Calculations with r2SCAN in GPAW gave the gap between filled and empty levels and defect formation energy shown here for 12 point defects in crystals that contain silicon.

```
crystal,crystal structure,defect,gap between filled and empty levels (eV),defect formation energy (eV)
SiGe,zinc blende,"Ge-on-Si antisite, cell of 32 atoms",0.76,0.0
SiGeSn2,P-4m2,"Si-on-Ge antisite, cell of 32 atoms",0.28,0.2
Ru4Si3Ge,R3,"Ru vacancy (next to 2 Ge, 6 Ru and 5 Si), cell of 31 atoms",0.00,1.4
WSi2,P6_222,"W vacancy, cell of 26 atoms",0.00,2.2
W2MoSi6,C222,"H interstitial, cell of 37 atoms",0.00,2.4
Ti2Pt2SiGe,R3m,"Ge-on-Ti antisite (site 1 of 2), cell of 24 atoms",0.43,2.6
Si5Ge3,Amm2,"Ge vacancy (site 2 of 2), cell of 31 atoms",0.00,3.2
Si2GeSn,P-4m2,"Ge vacancy, cell of 31 atoms",0.00,3.7
YTaSi2O8,I-4,"O vacancy (site 2 of 2), cell of 23 atoms",1.88,5.8
Si5SnC6,C2,"C interstitial, cell of 37 atoms",0.13,5.8
Si7Ge,P3m1,"Xe interstitial, cell of 33 atoms",0.05,8.4
Si3Ge3N8,P-6,"Ge vacancy, cell of 27 atoms",0.60,9.2
```

Sorting the entries by gap between filled and empty levels does not bring the defect formation energy into any clear order. The defect formation energy is highest for the Ge vacancy in Si3Ge3N8 (9.2 eV) and lowest for the Ge-on-Si antisite in SiGe (0.0 eV). The defects are neutral. Their energies refer to atoms exchanged with the pure elements.